Table of calculated density and volume per atom: crystals that contain cobalt

This table gives calculated values, not measured ones: the density and volume per atom of 17 crystals that contain cobalt, obtained with PET-MAD-S 1.6 in UPET. The mean atomic mass column derives from the formula of each crystal, not from the calculations.

```
crystal     structure  density (g/cm³)  mean atomic mass (u)  volume per atom (Å³)
Co3O4           Fd-3m             6.34                    34                  9.01
Al5Co2       P6_3/mmc             4.44                    36                 13.49
Co2NF           P-4m2             6.42                    38                  9.75
CoNi3Si8         R-3m             4.99                    38                 12.75
TaAl10Co          R-3             4.70                    42                 15.00
CoNi3Si4           Pm             6.11                    43                 11.80
Al3CoNiCu        Amm2             6.07                    44                 11.96
CoPdSO            R3m             7.00                    53                 12.65
Ti2NbCo9         Cmmm             8.81                    60                 11.29
CoPd3Si3Ge         Pm             7.80                    67                 14.24
CoIr2Si6        P-3m1             7.81                    68                 14.45
CoPtO2           R-3m            11.65                    72                 10.19
CoCuSn2         P-6m2             8.48                    90                 17.61
CoWP             Pnma            12.59                    91                 12.04
KIn9CoNi        P-6m2             7.01                    99                 23.48
TaCo3Ru3W        P4mm            13.50                   106                 12.99
TiCo3Ir3Mo      P-4m2            14.39                   112                 12.94
```

The table shows a tendency for the mean atomic mass to increase along with the density. Co3O4 departs from this tendency: its density is higher than that of TaAl10Co (6.34 g/cm³ against 4.70 g/cm³), yet its mean atomic mass is lower (34 u against 42 u). Density equals the mean atomic mass over the volume per atom. For TaAl10Co the volume per atom is 15.00 Å³, for Co3O4 it is 9.01 Å³, and this gap is large enough that TaAl10Co ends up less dense despite its heavier atoms. For CoPdSO and KIn9CoNi, the mean atomic mass differs clearly (53 u and 99 u), although the density is nearly the same (7.00 g/cm³ and 7.01 g/cm³).